Formation energy, longitudinal speed of sound and Young's modulus for crystals of space group Pm-3m

12 crystals of space group Pm-3m are listed below with their formation energy, longitudinal speed of sound and Young's modulus. All values were calculated with MACE-MPA-0 in MACE.

```
crystal   formation energy (eV/atom)  longitudinal speed of sound (km/s)  Young's modulus (GPa)
Fe3NiN                       -0.0944                                6.61                  242.8
Ti3CrN4                      -1.4343                                8.32                  316.2
Sr4Te3S                      -1.7988                                3.88                   56.2
Ca3PbO                       -1.6153                                4.71                   96.2
Lu3ScS4                      -1.8703                                4.76                  128.1
Cd3PbS4                      -0.4757                                4.01                   75.3
Pb4Se3S                      -0.5634                                3.12                   57.5
Sc4CN3                       -1.4902                                9.23                  312.5
Sr3ZnO                       -1.1442                                3.88                   55.3
Sn4Se3S                      -0.4243                                3.67                   53.1
Ge4Se3S                      -0.2113                                4.54                   85.7
Al3InSe4                     -0.3928                                4.14                   58.9
```

Sc4CN3 has the highest longitudinal speed of sound in the table (9.23 km/s), and Pb4Se3S has the lowest longitudinal speed of sound (3.12 km/s). A higher Young's modulus mostly goes with a higher longitudinal speed of sound in this table.

Pb4Se3S runs against this: its Young's modulus is higher than that of Sr3ZnO (57.5 GPa against 55.3 GPa), yet its longitudinal speed of sound is lower (3.12 km/s against 3.88 km/s). Averaged over the 3 crystals that contain nitrogen, the longitudinal speed of sound is 8.05 km/s. Averaged over the others, it is 4.08 km/s. Ge4Se3S 4.54 km/s, Sn4Se3S 3.67 km/s, Pb4Se3S 3.12 km/s: one element replaced down the group, the longitudinal speed of sound down at each step.